Consider 10 crystals that contain nitrogen. For each of them, elastic constant C13, formation energy and bulk modulus were calculated with PET-OMat-S, using UPET, and the results are collected in the table.

| crystal | structure | C13 (GPa) | formation energy (eV/atom) | bulk modulus (GPa) |
|---|---|---|---|---|
| Sc5TiN6 | P-3m1 | 90.41 | -1.939 | 202 |
| Al2PN | R-3m | 109.60 | -0.484 | 147 |
| Y5Ga2N7 | R3m | 71.37 | -1.117 | 112 |
| Ta3NbC2N2 | P3m1 | 202.46 | -0.397 | 222 |
| V3Al3N8 | P-6 | 114.47 | -0.911 | 163 |
| MgZn3C4N8 | R-3m | 66.97 | -0.239 | 97 |
| ZrNb6N7 | R-3m | 223.98 | -1.037 | 262 |
| Hf8Al4CN3 | P-3m1 | 97.81 | -1.012 | 146 |
| Hf2W2CN3 | P-6m2 | 228.12 | -0.724 | 288 |
| GaIn5N6 | P-6m2 | 85.75 | 0.127 | 127 |

The elastic constant C13 ranges from 66.97 GPa for MgZn3C4N8 up to 228.12 GPa for Hf2W2CN3. If the rows are compared pairwise, the one with the higher bulk modulus usually also has the higher elastic constant C13. Sc5TiN6 runs against this trend. Its bulk modulus is higher than that of Al2PN (202 GPa against 147 GPa), yet its elastic constant C13 is lower (90.41 GPa against 109.60 GPa).